In the following table, 11 crystals of space group Ima2 are compared by their maximum zone-centre phonon frequency without LO shift, mean nearest-neighbour distance and minimum optical phonon frequency. These values come from calculations with PET-OMat-S in UPET.

| crystal | max. phonon at Γ, no LO shift (cm⁻¹) | mean nearest-neighbour distance (Å) | min. optical phonon at Γ (cm⁻¹) |
|---|---|---|---|
| MgGeN2 | 853.78 | 1.8939 | −236.27 |
| ZnGeN2 | 825.70 | 1.8748 | −168.01 |
| MgSnN2 | 747.59 | 2.0372 | −202.54 |
| BaCeNCl3 | 607.60 | 2.6767 | −48.77 |
| BaLi2Si4 | 487.91 | 2.6252 | −43.53 |
| BaNa2Si4 | 486.70 | 2.7147 | 15.33 |
| CoPdB | 460.94 | 2.1268 | −111.31 |
| HfMoSi | 383.02 | 2.6174 | 113.65 |
| HfNbSi | 366.72 | 2.6666 | 114.08 |
| NbCoMo | 315.88 | 2.5298 | 132.44 |
| CsNaGeAs2 | 253.96 | 2.7911 | −38.07 |

When the crystals are compared, those with a higher maximum zone-centre phonon frequency without LO shift usually show a lower minimum optical phonon frequency, though there may be exceptions. An exception is BaLi2Si4: its maximum zone-centre phonon frequency without LO shift is higher than that of CoPdB (487.91 cm⁻¹ against 460.94 cm⁻¹), yet its minimum optical phonon frequency is higher (−43.53 cm⁻¹ against −111.31 cm⁻¹). A further exception is HfMoSi. Its maximum zone-centre phonon frequency without LO shift is higher than that of CsNaGeAs2 (383.02 cm⁻¹ compared with 253.96 cm⁻¹), yet its minimum optical phonon frequency (113.65 cm⁻¹) is higher than that of CsNaGeAs2 (−38.07 cm⁻¹). Taking only the 4 crystals that contain nitrogen, the mean minimum optical phonon frequency comes out as −163.90 cm⁻¹, compared with 26.08 cm⁻¹ for the remaining ones. The table uses negative numbers to mark imaginary phonon frequencies. When such a frequency appears, the structure cannot be stable in this form.